We collect here the work function and density of states near the Fermi level of 20 films that contain germanium. Each value was computed with r2SCAN using GPAW.

| crystal | crystal structure | film | work function (eV) | DOS within 0.2 eV of the Fermi level (states/eV per atom) |
|---|---|---|---|---|
| Cu2GeSe3(100) | Imm2 | 6.0 Å | 5.254 | 0.42 |
| BaMg2Ge2(100) | I4/mmm | 6.9 Å | 3.543 | 0.49 |
| SrAlGe(11-20) | P-6m2 | 8.6 Å | 3.761 | 0.44 |
| ScAgGe(10-10) | P-62m | 7.9 Å | 3.729 | 0.51 |
| Ge3C2(110) | Imm2 | 4.9 Å | 4.676 | 0.31 |
| GeC(001) | rock salt | 10.8 Å | 4.588 | 0.30 |
| GeSn(001) | Pmma | 18.5 Å, H-capped | 4.547 | 0.04 |
| IrGe(010) | Pnma | 7.1 Å | 4.754 | 0.47 |
| HfTa2Ge6(001) | C222 | 6.8 Å | 4.475 | 0.69 |
| TiNbSi3Ge(100) | C2 | 6.3 Å | 4.303 | 0.53 |
| CoPtSiGe(100) | Pmn2_1 | 8.7 Å | 4.825 | 0.52 |
| CoNiGe2(010) | Pmc2_1 | 17.6 Å | 4.432 | 0.33 |
| TiSiGe(001) | P2/c | 8.4 Å | 4.378 | 0.61 |
| Hf2Ge(101) | I4/mcm | 4.1 Å | 3.712 | 0.95 |
| Mo2Si3Ge(010) | Amm2 | 9.1 Å | 4.160 | 0.40 |
| CaSiGe(11-20) | R3m | 5.8 Å | 3.635 | 0.76 |
| NaAlGe(100) | P4/nmm | 6.2 Å | 3.740 | 0.27 |
| MoSiGe(010) | Fdd2 | 8.8 Å | 4.327 | 0.50 |
| Ni3Ge(311) | Cu3Au type | 4.3 Å | 4.786 | 1.00 |
| TiTa2Si3Ge3(001) | C2 | 20.0 Å | 4.222 | 0.46 |

Of the crystals listed, Ni3Ge(311) has the highest density of states near the Fermi level, at 1.00 states/eV per atom. The lowest density of states near the Fermi level belongs to GeSn(001), at 0.04 states/eV per atom. The table shows no clear relation between the work function and the density of states near the Fermi level. The work function is almost identical for Hf2Ge(101) (3.712 eV) and NaAlGe(100) (3.740 eV). The density of states near the Fermi level, by contrast, is 0.95 states/eV per atom for Hf2Ge(101) and 0.27 states/eV per atom for NaAlGe(100).